Data on work function, density of states near the Fermi level and mean nearest-neighbour distance for films that contain tungsten

Listed below are 9 films that contain tungsten with their work function, density of states near the Fermi level and mean nearest-neighbour distance, as obtained from AM05 calculations in SIESTA.

| crystal | crystal structure | film | work function (eV) | DOS within 0.2 eV of the Fermi level (states/eV per atom) | mean nearest-neighbour distance (Å) |
|---|---|---|---|---|---|
| WMoSi4(100) | – | 8 Å, Si at the surface | 4.4 | 0.52 | 2.52 |
| WO2(100) | rutile | 15.0 Å | 5.8 | 0.24 | 1.94 |
| TaReW(001) | – | 14 Å, Re at the surface | 4.3 | 0.60 | 2.66 |
| TaWMo(001) | – | 14 Å, Mo at the surface | 4.2 | 0.61 | 2.70 |
| TaNbW(001) | – | 14 Å, Nb at the surface | 4.2 | 0.75 | 2.75 |
| TaW2(001) | – | 14 Å, W at the surface | 4.5 | 0.59 | 2.71 |
| WMoSi2Ge2(100) | – | 8 Å, Ge at the surface | 4.3 | 0.59 | 2.59 |
| Al2WMoSi2(100) | – | 8 Å, Al at the surface | 3.0 | 0.78 | 2.58 |
| WMoSi2As2(100) | – | 8 Å, As at the surface | 4.7 | 0.70 | 2.61 |

A larger work function mostly goes with a lower density of states near the Fermi level in this set. An exception is WMoSi2As2(100): its work function is larger than that of WMoSi2Ge2(100) (4.7 eV against 4.3 eV), but its density of states near the Fermi level is higher (0.70 states/eV per atom against 0.59 states/eV per atom). Of all entries, Al2WMoSi2(100) has the highest density of states near the Fermi level, 0.78 states/eV per atom, and WO2(100) the lowest density of states near the Fermi level, 0.24 states/eV per atom.